Table of elastic constant C33, volume per atom and density for crystals that contain selenium

Calculations with Stillinger-Weber in LAMMPS gave elastic constant C33, volume per atom and density for 16 crystals that contain selenium. The table collects the results.

```json
[
  {"crystal": "Zn5Cd2SeS6", "structure": "R3m", "C33 (GPa)": 131.43, "volume per atom (Å³)": 21.50, "density (g/cm³)": 4.541},
  {"crystal": "Zn5TeSeS3", "structure": "R3m", "C33 (GPa)": 133.99, "volume per atom (Å³)": 22.43, "density (g/cm³)": 4.661},
  {"crystal": "Zn4TeSeS2", "structure": "I-42m", "C33 (GPa)": 114.93, "volume per atom (Å³)": 22.83, "density (g/cm³)": 4.839},
  {"crystal": "Zn5HgTeSe5", "structure": "P3m1", "C33 (GPa)": 98.19, "volume per atom (Å³)": 24.60, "density (g/cm³)": 5.905},
  {"crystal": "ZnCd2HgSe2S2", "structure": "R3m", "C33 (GPa)": 114.88, "volume per atom (Å³)": 25.09, "density (g/cm³)": 5.898},
  {"crystal": "Cd3Hg2SeS4", "structure": "R3m", "C33 (GPa)": 111.69, "volume per atom (Å³)": 25.52, "density (g/cm³)": 6.153},
  {"crystal": "Zn3HgTe2SeS", "structure": "P3m1", "C33 (GPa)": 107.03, "volume per atom (Å³)": 25.83, "density (g/cm³)": 6.130},
  {"crystal": "Cd2HgSeS2", "structure": "P3m1", "C33 (GPa)": 109.94, "volume per atom (Å³)": 25.85, "density (g/cm³)": 6.087},
  {"crystal": "Cd2SeS", "structure": "P-4m2", "C33 (GPa)": 96.96, "volume per atom (Å³)": 26.23, "density (g/cm³)": 5.315},
  {"crystal": "Cd4Se3S", "structure": "P3m1", "C33 (GPa)": 106.28, "volume per atom (Å³)": 26.95, "density (g/cm³)": 5.535},
  {"crystal": "Hg4Se3S", "structure": "P-4m2", "C33 (GPa)": 75.13, "volume per atom (Å³)": 27.35, "density (g/cm³)": 8.130},
  {"crystal": "Cd4Hg4TeSe4S3", "structure": "R3m", "C33 (GPa)": 95.84, "volume per atom (Å³)": 27.50, "density (g/cm³)": 6.763},
  {"crystal": "Cd4HgSe5", "structure": "I-4m2", "C33 (GPa)": 83.59, "volume per atom (Å³)": 27.77, "density (g/cm³)": 6.248},
  {"crystal": "Cd3TeSeS", "structure": "P3m1", "C33 (GPa)": 96.83, "volume per atom (Å³)": 28.63, "density (g/cm³)": 5.568},
  {"crystal": "Hg8Te4SeS3", "structure": "P3m1", "C33 (GPa)": 80.04, "volume per atom (Å³)": 29.47, "density (g/cm³)": 8.066},
  {"crystal": "ZnHg4Te4Se", "structure": "R3m", "C33 (GPa)": 69.77, "volume per atom (Å³)": 31.40, "density (g/cm³)": 7.707}
]
```

The table shows a tendency. As the volume per atom grows, the elastic constant C33 mostly falls. The tendency fails for Cd2HgSeS2 and Zn5HgTeSe5. The volume per atom is 25.85 Å³ for Cd2HgSeS2 and 24.60 Å³ for Zn5HgTeSe5. The elastic constant C33 is 109.94 GPa for Cd2HgSeS2 and 98.19 GPa for Zn5HgTeSe5, so that of Cd2HgSeS2 is higher. The elastic constant C33 is highest for Zn5TeSeS3 (133.99 GPa). It is lowest for ZnHg4Te4Se (69.77 GPa).